Shear modulus and density of crystals of three elements

The table covers 17 crystals of three elements. Their shear modulus and density were not measured but calculated, using MEAM as implemented in LAMMPS.

\begin{tabular}{lrrr}
\hline
crystal & structure & shear modulus (GPa) & density (g/cm³) \\
\hline
MnFeNi6 & Cmmm & 79.9 & 8.527 \\
MnCo2Ni5 & Cmmm & 82.8 & 8.699 \\
TiAl4Ni & Amm2 & 48.5 & 3.954 \\
Fe2CoNi2 & P4/m & 77.5 & 8.408 \\
Fe2Co2Ni & C2/m & 88.1 & 8.359 \\
FeCoNi6 & Fm-3m & 86.6 & 8.716 \\
Fe2Co7Ni & P3m1 & 83.0 & 8.655 \\
MnFeNi6 & Pmm2 & 74.6 & 8.499 \\
FeCoNi2 & P4mm & 74.2 & 8.583 \\
MnCo2Ni & Pmm2 & 73.5 & 8.539 \\
Fe4CoNi2 & R-3m & 62.3 & 8.166 \\
FeCo2Ni & P3m1 & 80.8 & 8.595 \\
Al2CoNi & P2\_1 & 53.4 & 5.715 \\
MnFe2Co & Imma & 70.8 & 8.063 \\
Fe2CoNi5 & Pmmm & 91.9 & 8.566 \\
MnCo2Ni & P4mm & 74.5 & 8.541 \\
Fe2CoNi2 & I4mm & 70.3 & 8.435 \\
\hline
\end{tabular}

The density was highest for FeCoNi6 and lowest for TiAl4Ni, with values of 8.716 g/cm³ and 3.954 g/cm³. In most pairs of crystals, the one with the higher shear modulus also had the higher density. Fe2Co2Ni and FeCoNi2 did not fit this. The shear modulus of Fe2Co2Ni was higher (88.1 GPa against 74.2 GPa), but its density, 8.359 g/cm³, was lower than the 8.583 g/cm³ of FeCoNi2. Fe2CoNi2 (P4/m) compared with MnCo2Ni (Pmm2) is an exception too. Although the shear modulus of Fe2CoNi2 (P4/m) is higher (77.5 GPa against 73.5 GPa), its density is lower: 8.408 g/cm³ against 8.539 g/cm³. The 12 crystals that contain iron averaged 8.464 g/cm³ in density, while all other crystals averaged 7.090 g/cm³.